**The formation energy and band gap of crystals of space group I4mm that contain chlorine**

For a first look at crystals of space group I4mm that contain chlorine, the table shows the formation energy and band gap of 13 of them, as calculated with PBEsol in VASP. You do not need a calculation for the mean atomic mass: it comes straight from the formula.

```
crystal       formation energy (eV/atom)  band gap (eV)  mean atomic mass (u)
SrPCl                            −0.8785            0.0                  51.3
Hf4Si4P2ICl                      −0.7913            0.0                  87.5
CaPCl                            −0.8454            0.0                  35.5
Cs2SnI5Cl                        −1.1949            0.1                 117.2
BaPCl                            −0.9354            0.1                  67.9
Rb2SnI4BrCl                      −1.1834            0.2                 101.4
K2SnI4BrCl                       −1.1425            0.3                  91.1
Rb2Tl2BrCl5                      −1.2844            0.7                  83.7
Cs2TeBr5Cl                       −1.2773            2.0                  92.0
Cs2TeICl5                        −1.3149            2.1                  77.5
Cs2SnBrCl5                       −1.5620            2.2                  71.3
Cs2TeBrCl5                       −1.3641            2.4                  72.3
Cs2NaLaBr5Cl                     −2.0168            4.3                  86.3
```

Crystals with a higher formation energy mostly have a smaller band gap. The trend is not followed by K2SnI4BrCl and Cs2SnI5Cl. The formation energy of K2SnI4BrCl is higher (−1.1425 eV/atom, against −1.1949 eV/atom for Cs2SnI5Cl), while the band gap of K2SnI4BrCl, at 0.3 eV, is larger than the 0.1 eV of Cs2SnI5Cl. If you take only the 6 crystals that contain caesium, their band gap averages 2.2 eV, compared with 0.2 eV for the rest.